Using LAMMPS 22 Jul 2025 with rigid-ion Morse, the surface energy and mean nearest-neighbour distance were calculated for 12 films with (110) faces that contain oxygen, and the results are collected in the table below.

| crystal | crystal structure | film | surface energy (J/m²) | mean nearest-neighbour distance (Å) |
|---|---|---|---|---|
| Li2SiO3(110) | Cmc2_1 | 4.6 Å | 1.791 | 1.653 |
| SnO2(110) | rutile | 13.5 Å | 1.901 | 2.010 |
| ZrO2(110) | I4_1/amd | 4.2 Å | 2.705 | 2.024 |
| MgZnO2(110) | P4/mmm | 6.4 Å | 1.054 | 2.093 |
| Zn2SiO4(110) | I-42d | 9.9 Å | 1.413 | 1.696 |
| BaSrO2(110) | P4/mmm | 10.9 Å | 0.532 | 2.616 |
| TiO2(110) | rutile | 9.6 Å | 1.710 | 1.893 |
| ZrSiO4(110) | I4_1/amd | 4.6 Å | 2.250 | 1.704 |
| MnO(110) | rock salt | 6.3 Å | 1.724 | 2.139 |
| Li2GeO3(110) | Cmc2_1 | 4.8 Å | 0.855 | 1.771 |
| ZrTiO4(110) | C2/m | 7.3 Å | 1.506 | 1.917 |
| SiO2(110) | rutile | 15.0 Å | 1.889 | 1.743 |

For this set of crystals, the mean nearest-neighbour distance does not follow the surface energy in any obvious way. If the table is split, the 3 crystals that contain zirconium give a mean surface energy of 2.154 J/m², and the remaining crystals give 1.430 J/m².